Densities of crystals of three elements

Listed: densities of 10 crystals of three elements, computed with r2SCAN in the unnamed plane-wave code. No calculation was needed for the mean atomic mass, which follows directly from the formula.

| crystal | mean atomic mass (u) | density (g/cm³) |
|---|---|---|
| Rb2ZrCl6 (Fm-3m) | 52.8 | 2.958 |
| Mg2AlIn (P2/m) | 47.6 | 3.714 |
| Si4Ge3Sn (P-43m) | 56.1 | 4.096 |
| Na2Ag7P3 (C2/m) | 74.5 | 4.205 |
| Al2BiP (R3m) | 73.5 | 4.718 |
| NaSbSe2 (Pmmn) | 75.7 | 4.911 |
| NaInTe2 (I4/mcm) | 98.3 | 5.126 |
| NaCu4Sb2 (R-3m) | 74.4 | 6.552 |
| Zn2HgSe3 (I2_12_12_1) | 94.7 | 7.033 |
| Ta3WN4 (P-6m2) | 97.8 | 15.318 |

Of all entries, Ta3WN4 has the highest density (15.318 g/cm³) and Rb2ZrCl6 the lowest (2.958 g/cm³). A higher density mostly goes with a higher mean atomic mass here.

Against this trend, the mean atomic mass of NaCu4Sb2 (74.4 u) is lower than that of NaSbSe2 (75.7 u), even though the density of NaCu4Sb2 (6.552 g/cm³) is higher than that of NaSbSe2 (4.911 g/cm³). NaSbSe2 is less dense than NaCu4Sb2, although its atoms are heavier. This is explained by the room they take up: the volume per atom is 25.587 Å³ for NaSbSe2 against 18.853 Å³ for NaCu4Sb2. Density is mean atomic mass divided by volume per atom. The tendency is also broken by Zn2HgSe3 and NaInTe2. The density of Zn2HgSe3 is higher than that of NaInTe2 (7.033 g/cm³ compared with 5.126 g/cm³), yet Zn2HgSe3 shows a lower mean atomic mass (94.7 u compared with 98.3 u). The lower density of NaInTe2 despite its heavier atoms is due to the volume per atom, 31.829 Å³ against 22.361 Å³ for Zn2HgSe3. Since density is mean atomic mass over volume per atom, the extra volume accounts for the difference.